The table below collects the mean nearest-neighbour distance and surface energy for 6 films that contain hafnium, computed with PET-MAD-S 1.6 in UPET 0.3.1.

```
crystal        crystal structure   film  mean nearest-neighbour distance (Å)  surface energy (J/m²)
HfCo2Si2(100)             I4/mmm  9.3 Å                               2.3246                   2.87
Hf3N2(11-20)                R-3m  8.0 Å                               2.1660                   2.57
HfTiSiC(010)              Pmc2_1  4.8 Å                               2.2347                   2.13
HfSi(010)                   Pnma  5.7 Å                               2.5234                   2.02
Hf2Nb3(010)                 Fmmm  9.8 Å                               2.8327                   1.74
Hf2SiSn(010)              P2_1/m  7.8 Å                               2.6575                   1.57
```

Broadly, crystals with a higher surface energy have a smaller mean nearest-neighbour distance, though not every pair follows this. One exception is HfCo2Si2(100) against Hf3N2(11-20): HfCo2Si2(100) has the higher surface energy (2.87 J/m² against 2.57 J/m²), yet its mean nearest-neighbour distance is larger, 2.3246 Å against 2.1660 Å. Nothing in the table has a surface energy above that of HfCo2Si2(100), 2.87 J/m², or below that of Hf2SiSn(010), 1.57 J/m².